For 15 crystals that contain manganese, the table lists band gap on the k-point mesh and net spin moment per atom. These are calculated values, obtained with r2SCAN in VASP. The structures had already been relaxed with PBE+U before any of these calculations. A gap below 0.1 eV counts as zero.

\begin{tabular}{lrr}
\hline
crystal & gap on the k-point mesh (eV) & net moment per atom (μB) \\
\hline
NaMn3O2F6 (P2\_1/c) & 0.7 & 1.00 \\
NaV4Mn3O12 (P-1) & 0.0 & 0.90 \\
MnNi2O3 (Immm) & 1.6 & 0.00 \\
Ba5Mn5O14 (P-3m1) & 0.4 & 0.71 \\
BaMn2Al2O6 (I-42m) & 0.7 & 0.00 \\
MgV3Mn4O12 (R-3) & 0.0 & 1.05 \\
Mn2S3O8 (C2/c) & 2.2 & 0.00 \\
LiMnSn2F11 (C2/m) & 1.6 & 0.33 \\
Rb2Mn2CoO4 (C2/c) & 1.1 & 0.00 \\
TiMn2O5 (Cmcm) & 0.0 & 1.00 \\
MnBi2F12 (I-42d) & 0.7 & 0.33 \\
V2MnP4O14 (P-1) & 0.8 & 0.43 \\
CaMnGeO5 (C2/c) & 1.0 & 0.38 \\
CsLaMnO4 (P4/nmm) & 0.0 & 0.43 \\
NaLiMn4O8 (Pmmn) & 0.3 & 1.00 \\
\hline
\end{tabular}

If you take the 3 crystals that contain vanadium, their mean band gap on the k-point mesh comes to 0.3 eV, against 0.9 eV for the remainder. If you compare two crystals, the one with the larger net spin moment per atom usually has the smaller band gap on the k-point mesh. NaMn3O2F6 has a larger net spin moment per atom than CsLaMnO4 (1.00 μB against 0.43 μB), but its band gap on the k-point mesh, 0.7 eV, is larger than that of CsLaMnO4, 0.0 eV.

Calculations of this kind can't tell us whether all of these crystals can actually be made, and some of them exist only on paper.